Effective hole mass and band gap in a set of crystals that contain oxygen

We calculated the effective hole mass and band gap of 7 crystals that contain oxygen with PBE in CP2K, and the table collects the results. All structures were taken after a relaxation with PBEsol. The mean atomic mass needs no calculation beyond the formula itself.

| crystal | hole mass (mₑ) | mean atomic mass (u) | band gap (eV) |
|---|---|---|---|
| La2ScAlO6 (P4/mmm) | 0.762 | 44.58 | 2.80 |
| Ba3Nb2PbO9 (P6_3/mmc) | 1.010 | 63.27 | 2.67 |
| SrSc2TiO6 (Imm2) | 1.684 | 32.14 | 2.81 |
| KZr2BiO6 (Amm2) | 1.780 | 52.65 | 3.51 |
| Ti2SiSnO8 (Cmm2) | 1.865 | 30.88 | 1.61 |
| SnSiO4 (P-3m1) | 2.123 | 35.13 | 1.57 |
| MnCdO3 (I4/mcm) | 2.319 | 43.07 | 0.43 |

The effective hole mass and the band gap tend to move in opposite directions: a larger effective hole mass usually means a smaller band gap. For KZr2BiO6 and La2ScAlO6, the effective hole mass is 1.780 mₑ and 0.762 mₑ, and the band gap is 3.51 eV and 2.80 eV. Here the crystal with the larger effective hole mass has the larger band gap, against the tendency. Of all entries, KZr2BiO6 has the largest band gap (3.51 eV) and MnCdO3 has the smallest (0.43 eV).